**Calculated elastic constant C12 and volume per atom for crystals that contain lead**

We calculated elastic constant C12 and volume per atom for 10 crystals that contain lead with PET-OMat-S, using UPET, and put the results in the table below.

| crystal | structure | C12 (GPa) | volume per atom (Å³) |
|---|---|---|---|
| Pb2TeSe | R-3m | 26 | 32.624 |
| MnAl2RePb2 | P-4m2 | 48 | 19.882 |
| LiMg10Pb | P-62m | 24 | 23.066 |
| Ag2Pb | antifluorite | 53 | 25.532 |
| Cr4AlPbC2 | P-6m2 | 72 | 12.589 |
| CaPbTe2 | R-3m | 19 | 34.374 |
| Sn3PbS4 | Pm-3m | 17 | 25.549 |
| Mg2PtPb | P6_3/mmc | 103 | 21.012 |
| NaInPtPb | F-43m | 58 | 21.390 |
| NiMoPb2O6 | Fm-3m | 107 | 12.825 |

Volume per atom and elastic constant C12 mostly pull in opposite directions in this table. It doesn't hold for NaInPtPb compared with MnAl2RePb2. Its volume per atom is larger (21.390 Å³ against 19.882 Å³), yet its elastic constant C12, at 58 GPa, is higher than that of MnAl2RePb2, at 48 GPa. The range of volume per atom runs from 12.589 Å³ for Cr4AlPbC2 up to 34.374 Å³ for CaPbTe2. With volume per atom at 21.012 Å³ and 21.390 Å³, Mg2PtPb and NaInPtPb are practically twins there, but not in elastic constant C12, where they have 103 GPa and 58 GPa.